Listed here are 6 crystals of space group I4/mcm that contain tin with their formation energy, density and lattice parameter a, calculated with SevenNet-0 in SevenNet. The column for mean atomic mass is derived from the formula alone.

```
crystal,mean atomic mass (u),formation energy (eV/atom),density (g/cm³),a (Å)
MgSnO3,38.2,-1.78,5.2,5.556
CaSnO3,41.4,-2.22,5.3,5.623
SrSnO3,50.9,-2.25,6.1,5.741
SnPbO3,74.8,-1.43,8.9,5.781
CoSn2,98.8,-0.10,8.8,6.369
Au2Sn,170.9,-0.12,12.9,5.664
```

Of all entries, CoSn2 has the largest lattice parameter a (6.369 Å). MgSnO3 has the smallest (5.556 Å). There is a tendency for the lattice parameter a to increase with the mean atomic mass. Compare Au2Sn and SnPbO3. The mean atomic mass is 170.9 u for Au2Sn and 74.8 u for SnPbO3. The lattice parameter a of Au2Sn, 5.664 Å, is nevertheless smaller than that of SnPbO3, 5.781 Å. The lattice parameter a increases steadily down the group (MgSnO3 5.556 Å, CaSnO3 5.623 Å, SrSnO3 5.741 Å).